For 9 crystals that contain hafnium we compute the density, formation energy and volume per atom with MACE-MPA-0+D3(BJ) in MACE. The table gives the values. The formula fixes the mean atomic mass, so this column is not a calculated result.

| crystal | structure | density (g/cm³) | formation energy (eV/atom) | mean atomic mass (u) | volume per atom (Å³) |
|---|---|---|---|---|---|
| HfAl2PbO6 | R32 | 8.359 | -2.781 | 53.6 | 10.6 |
| SrHfO3 | P4/mbm | 7.607 | -3.639 | 62.8 | 13.7 |
| HfSiO4 | Ima2 | 2.963 | -3.101 | 45.1 | 25.3 |
| HfSiO4 | P6_3mc | 3.216 | -3.146 | 45.1 | 23.3 |
| HfTiPb2O6 | P4mm | 8.988 | -2.650 | 73.7 | 13.6 |
| CsScHf2O6 | Amm2 | 7.317 | -3.271 | 63.1 | 14.3 |
| Hf3GeO8 | Cmmm | 8.643 | -3.239 | 61.3 | 11.8 |
| Ba2Sr2Zr3HfO12 | P4mm | 6.174 | -3.492 | 54.7 | 14.7 |
| Hf4Se3S5 | Cm | 6.854 | -1.586 | 92.6 | 22.4 |

In most cases a larger volume per atom comes with a lower density. HfTiPb2O6 departs from this tendency. Its volume per atom is larger than that of HfAl2PbO6 (13.6 Å³ against 10.6 Å³), but its density is higher (8.988 g/cm³ against 8.359 g/cm³).

The crystal HfTiPb2O6 is denser than HfAl2PbO6 even though its volume per atom is larger. The reason is that its atoms are heavier on average, 73.7 u against 53.6 u, and density is the mean atomic mass divided by the volume per atom. Among the crystals, HfSiO4 (Ima2) reaches the largest volume per atom with 25.3 Å³, while HfAl2PbO6 shows the smallest volume per atom with 10.6 Å³.

These results say nothing about whether all the crystals can be made. Some of them have never left the page.